# Computed densities of states near the Fermi level for a set of crystals that contain antimony

Calculations with r2SCAN in VASP gave the densities of states near the Fermi level of 6 crystals that contain antimony, which the table reports. The geometries had been relaxed with PBEsol before the present calculations. The mean atomic mass requires no calculation. It is fixed by the formula.

```
crystal,DOS within 0.2 eV of the Fermi level (states/eV per atom),mean atomic mass (u)
Mg2Sb (I4/mmm),0.23,57
AlSb2AsP2 (I-4m2),0.23,68
CaAg4SbP (R3m),0.14,89
GaSb2As3 (I-4m2),0.27,90
NiSb (NiAs type),0.44,90
In2SbP (P4/mmm),0.55,96
```

In2SbP shows the highest density of states near the Fermi level in the table, 0.55 states/eV per atom. The lowest density of states near the Fermi level, 0.14 states/eV per atom, belongs to CaAg4SbP. In most cases, a higher mean atomic mass goes with a higher density of states near the Fermi level. The tendency does not hold for CaAg4SbP compared with Mg2Sb. Although the mean atomic mass of CaAg4SbP is higher, at 89 u against 57 u, its density of states near the Fermi level of 0.14 states/eV per atom is lower than the 0.23 states/eV per atom of Mg2Sb. The mean atomic mass of CaAg4SbP, 89 u, is close to that of NiSb, 90 u. Their densities of states near the Fermi level differ clearly: 0.14 states/eV per atom against 0.44 states/eV per atom.